The table below lists the change in volume per atom and maximum gap near the Fermi level of 16 point defects in crystals that contain tellurium, all calculated with PBEsol in the unnamed plane-wave code.

```
crystal       crystal structure                                                              defect  change in volume (%)  max. gap near the Fermi level (eV)
Cd4TeSe2S                    Pm                    25% As, +2.25% biaxial strain in the (010) plane                -2.197                                0.23
MgTe                        R3m                                          Bi-doped, cell of 42 atoms                 0.498                                1.57
CsGdCdTe3                  Cmcm                                          Sb-doped, cell of 36 atoms                -0.380                                0.41
CdTe                zinc blende                                          Gd-doped, cell of 32 atoms                 2.246                                0.78
Ga2TeSe2                 I4_1md                                           P-doped, cell of 30 atoms                -1.145                                1.29
BaYAgTe3                   Cmcm                                          Sr-doped, cell of 36 atoms                -0.734                                0.58
HgTe                zinc blende                                          Ge-doped, cell of 32 atoms                 0.462                                0.23
KInTe2                   I4/mcm                                          Ti-doped, cell of 32 atoms                -0.415                                0.91
RuTeSe                   Pmn2_1                                          As-doped, cell of 24 atoms                -0.127                                0.23
Mg2Zn4Te3S3                  Cm                                          Ga-doped, cell of 36 atoms                 1.094                                0.78
Cd2TeS                     P3m1  In-doped, +3% biaxial strain in the (0001) plane, cell of 36 atoms                 0.191                                0.33
PbTe                  rock salt                                          Sb-doped, cell of 32 atoms                -0.929                                0.44
Bi2Sb4Te7Se2                 P1                                          Ge-doped, cell of 30 atoms                -2.878                                0.23
Cd4HgTe5                    I-4                                          Ga-doped, cell of 30 atoms                -0.071                                0.21
ZnTe                zinc blende                                                             3.7% Cl                 0.149                                0.96
LaBiTe2O                 P4/nmm                                          As-doped, cell of 30 atoms                -1.039                                0.35
```

In this set of crystals, knowing the maximum gap near the Fermi level tells us little about the change in volume per atom. For the 4 crystals that contain selenium, the change in volume per atom averages -1.587 %, whereas the remaining crystals have a mean of 0.089 %. The change in volume per atom ranges from -2.878 % for Ge-doped Bi2Sb4Te7Se2 up to 2.246 % for Gd-doped CdTe.